### Calculated density of states near the Fermi level and work function of films with (110) faces that contain ruthenium

The table below lists the density of states near the Fermi level and work function of 7 films with (110) faces that contain ruthenium, all calculated with LDA in SIESTA. The atomic positions and cell shapes were optimized in advance with another method, PBE.

```
crystal        crystal structure    film  DOS within 0.2 eV of the Fermi level (states/eV per atom)  work function (eV)
IrRu(110)                 P4/mmm   5.7 Å                                                      1.414               5.253
NiCuIrRu(110)               Pmm2   4.4 Å                                                      1.394               5.345
NiRu3(110)                Cmc2_1  13.5 Å                                                      1.323               4.801
Al2CoRu(110)             Heusler   8.3 Å                                                      0.963               4.837
Mn2RuSi(110)               F-43m   4.1 Å                                                      0.923               4.353
TiTaRu2(110)              P4/mmm   4.4 Å                                                      0.762               4.299
TiAlNiRu(110)               P4mm   4.3 Å                                                      0.755               4.499
```

As a rule, though not without exceptions, the crystals whose work function is larger are also those whose density of states near the Fermi level is higher. A case that does not fit is that of NiCuIrRu(110) and IrRu(110). The work function is 5.345 eV for NiCuIrRu(110) and 5.253 eV for IrRu(110), and the density of states near the Fermi level is 1.394 states/eV per atom and 1.414 states/eV per atom, so the crystal with the larger work function here has the lower density of states near the Fermi level. Among the crystals in the table, NiCuIrRu(110) has the largest work function, at 5.345 eV, and TiTaRu2(110) the smallest, at 4.299 eV. The crystals NiRu3(110) and Al2CoRu(110) have nearly the same work function (4.801 eV and 4.837 eV), but clearly different values of density of states near the Fermi level (1.323 states/eV per atom and 0.963 states/eV per atom).